The table lists 10 vanadium-doped crystals that contain carbon. For each one it gives the change in volume per atom and substitution energy. All values were calculated with MACE-MPA-0 in MACE.

\begin{tabular}{lrrrr}
\hline
crystal & crystal structure & defect & change in volume (\%) & substitution energy (eV) \\
\hline
TiTaC2 & R-3m & V-doped, cell of 32 atoms & -1.2 & 0.3 \\
Nb2C & CdI2 type & V-doped, cell of 27 atoms & -1.1 & 0.3 \\
HfTiC2 & P4/mmm & V-doped, cell of 32 atoms & -0.7 & 1.2 \\
SiC & zinc blende & V-doped, cell of 54 atoms & 0.7 & 2.1 \\
Cr23C6 & Fm-3m & V-doped, cell of 29 atoms & 0.5 & -0.2 \\
TaNbC2 & P-6m2 & V-doped, cell of 32 atoms & -0.8 & 0.3 \\
ZrSiC2 & P3m1 & V-doped, cell of 32 atoms & 0.5 & -0.2 \\
Ta2GaC & P6\_3/mmc & V-doped, cell of 32 atoms & -1.1 & 0.0 \\
GaMo2C & P6\_3/mmc & V-doped, cell of 32 atoms & -0.6 & -0.9 \\
TiCrAlC & P6\_3mc & V-doped, cell of 32 atoms & -0.7 & 0.4 \\
\hline
\end{tabular}

The change in volume per atom is largest for V-doped SiC (0.7 %) and smallest for V-doped TiTaC2 (-1.2 %). Knowing the change in volume per atom of a crystal in this table does not help you guess its substitution energy. We treat neutral defects only. The energies assume exchange of atoms with the pure elements.